Using UPET and PET-OMAD-S, I worked out the density and elastic constant C12 of 11 crystals of three elements. The results are gathered in the table.

| crystal | density (g/cm³) | C12 (GPa) |
|---|---|---|
| TaVN2 (P31m) | 10.6 | 218.51 |
| LiMoSe2 (R-3m) | 6.4 | 19.13 |
| GaAgO2 (P6_3/mmc) | 7.3 | 84.98 |
| TaW6Mo (R-3m) | 18.1 | 204.06 |
| GaCuO2 (R-3m) | 6.3 | 87.75 |
| InAlSb2 (I-42d) | 5.1 | 36.68 |
| TaNbC2 (P4/mmm) | 11.3 | 264.64 |
| YAsO4 (I4_1/amd) | 4.8 | 44.13 |
| TaAgAs2 (R-3m) | 10.1 | 63.89 |
| Pt2BrN (P-4m2) | 12.4 | 60.36 |
| Sr5Br8Cl2 (P4/n) | 4.3 | 23.05 |

Crystals with a higher elastic constant C12 mostly turn out to have a higher density as well. GaCuO2 and Pt2BrN break the pattern. With 87.75 GPa, GaCuO2 has the higher elastic constant C12 (against 60.36 GPa for Pt2BrN), while its density of 6.3 g/cm³ is lower than the 12.4 g/cm³ of Pt2BrN. The elastic constants C12 range from 19.13 GPa for LiMoSe2 up to 264.64 GPa for TaNbC2. If I separate the 4 crystals that contain tantalum from the others, their mean elastic constant C12 comes to 187.78 GPa, compared with 50.87 GPa.